The table below lists the maximum atomic spin moment and density of states near the Fermi level of 13 point defects in crystals that contain aluminium, calculated with PBEsol in VASP.

```
crystal   crystal structure                               defect  max. spin moment of an atom (μB)  DOS within 0.4 eV of the Fermi level (states/eV per atom)
MnAlFeAu              F-43m           Co-doped, cell of 32 atoms                              3.07                                                       0.61
AlFe3            Cu3Au type         Al vacancy, cell of 31 atoms                              2.35                                                       0.79
MnAl                 P4/mmm           Co-doped, cell of 32 atoms                              2.30                                                       0.63
MnAlGe               P4/nmm                               25% Sn                              1.72                                                       0.56
AlCu                   R-3m           Fe-doped, cell of 32 atoms                              1.57                                                       0.38
Mn3AlC                Pm-3m                              12.5% B                              1.37                                                       0.86
TaAlCo2             Heusler           Si-doped, cell of 32 atoms                              0.96                                                       0.61
AlCo                   R-3m  Al-on-Co antisite, cell of 32 atoms                              0.63                                                       0.86
Al2CuO4              spinel           In-doped, cell of 28 atoms                              0.51                                                       0.38
Mn2AlB2                Cmmm                               20% Pb                              0.45                                                       0.63
AlNi6Cu              P4/mmm           Zn-doped, cell of 32 atoms                              0.42                                                       1.10
AlMoB                  Cmcm           Mn-doped, cell of 30 atoms                              0.02                                                       0.31
Al2CoCu              P4/mmm         Co vacancy, cell of 31 atoms                              0.00                                                       0.38
```

No consistent pattern links the maximum atomic spin moment to the density of states near the Fermi level among these crystals. Of the crystals in the table, Zn-doped AlNi6Cu has the highest density of states near the Fermi level, at 1.10 states/eV per atom, and Mn-doped AlMoB has the lowest, at 0.31 states/eV per atom.